### Films that contain tin, with calculated band gap, electron affinity and ionisation energy

For 6 films that contain tin we calculated the band gap, electron affinity and ionisation energy with AM05, using SIESTA 5.4.2, and collected the results in the table below. The structures used here are not relaxed with the same method. They were relaxed earlier with PBEsol.

| crystal | crystal structure | film | band gap (eV) | electron affinity (eV) | ionisation energy (eV) |
|---|---|---|---|---|---|
| SnPb2TeSe2(010) | Imm2 | 9.3 Å | 0.5 | 3.72 | 4.2 |
| MgSnO2(010) | P2_1/m | 7.0 Å | 1.7 | 2.63 | 4.3 |
| SiGeSn2(11-20) | R3m | 4.2 Å, H-capped | 1.8 | 3.03 | 4.8 |
| BaAg2SnSe4(010) | I222 | 7.4 Å | 1.5 | 3.72 | 5.2 |
| HfSnS4(010) | Pc | 18.9 Å | 0.5 | 5.38 | 5.9 |
| Zn2GeSn2O8(100) | C2/m | 10.4 Å | 2.0 | 5.10 | 7.0 |

The highest ionisation energy here is that of Zn2GeSn2O8(100), 7.0 eV, and the lowest is that of SnPb2TeSe2(010), 4.2 eV. As a rule, the electron affinity is larger where the ionisation energy is higher. This is a tendency, not a strict law. Compare SiGeSn2(11-20) with SnPb2TeSe2(010). Although SiGeSn2(11-20) has the higher ionisation energy (4.8 eV, against 4.2 eV), its electron affinity of 3.03 eV is smaller than the 3.72 eV of SnPb2TeSe2(010).